### Crystals of two elements: net spin moments per atom

Listed below are 16 crystals of two elements with their net spin moments per atom. These are calculated values, obtained with PW91 in VASP 6.6.1. The crystal structures had been relaxed beforehand with PBEsol. I should add that the mean atomic mass comes from the formula, not from the calculations.

```
crystal             net moment per atom (μB)  mean atomic mass (u)
MnO2 (rutile)                          0.000                    29
MnSe (NiAs type)                       0.000                    67
FePt3 (P4/mmm)                         0.000                   160
NiCu (Pmmn)                            0.124                    61
CrNi3 (P-6m2)                          0.137                    57
TiF3 (ReO3 type)                       0.251                    26
CoCu3 (Cmmm)                           0.307                    62
Cd2Co (Fddd)                           0.349                    95
Ni2Pd (C2/c)                           0.548                    75
Fe3O4 (Fd-3m)                          0.570                    33
Co5Ir3 (Cmm2)                          0.741                   109
VSe (NiAs type)                        0.986                    65
CoPd (WC type)                         1.093                    83
CoRh (WC type)                         1.136                    81
FeNi3 (Cu3Au type)                     1.158                    58
Mn2O3 (Cmcm)                           1.414                    32
```

Across these crystals, the mean atomic mass and the net spin moment per atom vary without any clear relation to each other. For CrNi3 and FeNi3, the mean atomic mass hardly differs (57 u against 58 u), while the net spin moment per atom differs clearly (0.137 μB against 1.158 μB).